Change in volume per atom and distance to the site's neighbours of chlorine-doped crystals that contain sulfur

For 11 chlorine-doped crystals that contain sulfur, the change in volume per atom and distance to the site's neighbours given here were calculated with PBE+D3(BJ), using VASP.

```
crystal,crystal structure,defect,change in volume (%),mean distance to neighbours (Å)
NbMoSe2S2,P3m1,"Cl-doped, cell of 24 atoms",-1.531,2.4743
MoSeS,P-3m1,"Cl-doped, cell of 24 atoms",-0.176,2.4896
WMoSeS3,P3m1,"Cl-doped, cell of 36 atoms",-0.146,2.5252
ZrTiSe2S2,P3m1,"Cl-doped, −3% biaxial strain in the (0001) plane, cell of 24 atoms",0.167,2.6057
W2SeS3,R3m,"Cl-doped, cell of 24 atoms",0.269,2.5412
WMoTe2S2,P3m1,"Cl-doped, cell of 24 atoms",0.440,2.4990
HfS2,CdI2 type,"Cl-doped, −3% biaxial strain in the (0001) plane, cell of 27 atoms",0.470,2.6291
Sn2SeS3,P2/m,"Cl-doped, cell of 24 atoms",0.627,2.7624
LiTi3S6,P-3m1,"Cl-doped, cell of 30 atoms",0.980,2.5440
TiSeS,P-3m1,"Cl-doped, cell of 24 atoms",1.597,2.5227
NiPS3,C2/m,"Cl-doped, cell of 30 atoms",1.795,2.0337
```

In this table, the distance to the site's neighbours and the change in volume per atom show no clear relation to each other. Averaged over the 4 crystals that contain molybdenum, the change in volume per atom is -0.353 %, compared with 0.844 % for the rest.